## Computed band gaps: crystals that contain zirconium

The band gaps of 13 crystals that contain zirconium in this table come from PBE calculations in GPAW with local orbitals. Atomic positions and cells were first relaxed with PBEsol. The atomic mass column is taken from the chemical formula alone.

```
crystal        structure  band gap (eV)  mean atomic mass (u)
ZrCoBi      half-Heusler          1.027                   120
ZrTe2              Fd-3m          0.000                   115
Zr2CuSe4          spinel          0.000                    80
ZrCoAs      half-Heusler          1.243                    75
ZrWC2              P-6m2          0.000                    75
ZrSiSe4            P-4m2          0.000                    73
ZrN            rock salt          0.000                    53
ZrC               P6_3mc          0.564                    52
ZrHfTiSnO8            P2          3.118                    47
SrZrO3              Imma          3.504                    45
ZrGeO4              Cmmm          1.205                    38
MgZr2O5             Cmcm          4.201                    36
ZrTiO4            P2_1/c          2.100                    34
```

Crystals with a larger band gap mostly have a lower mean atomic mass. An exception: ZrCoBi has a larger band gap than ZrSiSe4 (1.027 eV against 0.000 eV), while its mean atomic mass is higher (120 u against 73 u). A further exception: ZrCoAs has a larger band gap than ZrC, 1.243 eV against 0.564 eV, but its mean atomic mass is higher, 75 u against 52 u. Split by whether they contain oxygen, the crystals give mean band gap values of 2.826 eV (5 crystals) and 0.354 eV (the rest).